**Table of point defects in crystals that contain sulfur with their computed change in volume per atom and distance to the site's neighbours**

The table below lists 10 point defects in crystals that contain sulfur with their change in volume per atom and distance to the site's neighbours. All of these values come from PBE+D3(BJ) calculations run in the unnamed plane-wave code.

| crystal | crystal structure | defect | change in volume (%) | mean distance to neighbours (Å) |
|---|---|---|---|---|
| ZrHfS4 | P-3m1 | Nb-doped, cell of 54 atoms | −1.0 | 2.4836 |
| VWSe2S2 | P3m1 | Sb-doped, cell of 24 atoms | 4.1 | 2.6236 |
| Ti2SnS6 | P-3m1 | 4.17% Bi | 1.0 | 2.9873 |
| W3Se2S4 | Cm | 8.33% Cl | 0.0 | 2.4868 |
| NbW2Se2S4 | Cm | 25% Cl | 1.3 | 2.4935 |
| PtSeS | C2/m | 25% Sb | 7.7 | 2.6585 |
| MoS2 | P6_3/mmc | P-doped, +0.75% biaxial strain in the (0001) plane, cell of 24 atoms | −1.8 | 2.4121 |
| HfS2 | CdI2 type | 12.5% Cl | −0.3 | 2.6456 |
| In4Te2SeS | P3m1 | 12.5% Bi, −3% biaxial strain in the (0001) plane | 0.7 | 2.9254 |
| GaS | P6_3mc | P-doped, cell of 48 atoms | −0.6 | 2.3040 |

Of all the crystals here, Ti2SnS6 with 4.17% Bi has the largest distance to the site's neighbours, at 2.9873 Å, and P-doped GaS has the smallest, at 2.3040 Å. Roughly speaking, the crystals that have the larger change in volume per atom are also the ones with the larger distance to the site's neighbours, though there are exceptions. Not every pair fits. For Sb-doped VWSe2S2 the change in volume per atom is 4.1 % and for In4Te2SeS with 12.5% Bi it is 0.7 %, so Sb-doped VWSe2S2 is ahead there. Its distance to the site's neighbours, however, is smaller: 2.6236 Å for Sb-doped VWSe2S2, 2.9254 Å for In4Te2SeS with 12.5% Bi. The same thing happens with NbW2Se2S4 with 25% Cl and HfS2 with 12.5% Cl. NbW2Se2S4 with 25% Cl has a larger change in volume per atom than HfS2 with 12.5% Cl (1.3 % versus −0.3 %), and still its distance to the site's neighbours is smaller, 2.4935 Å compared with 2.6456 Å.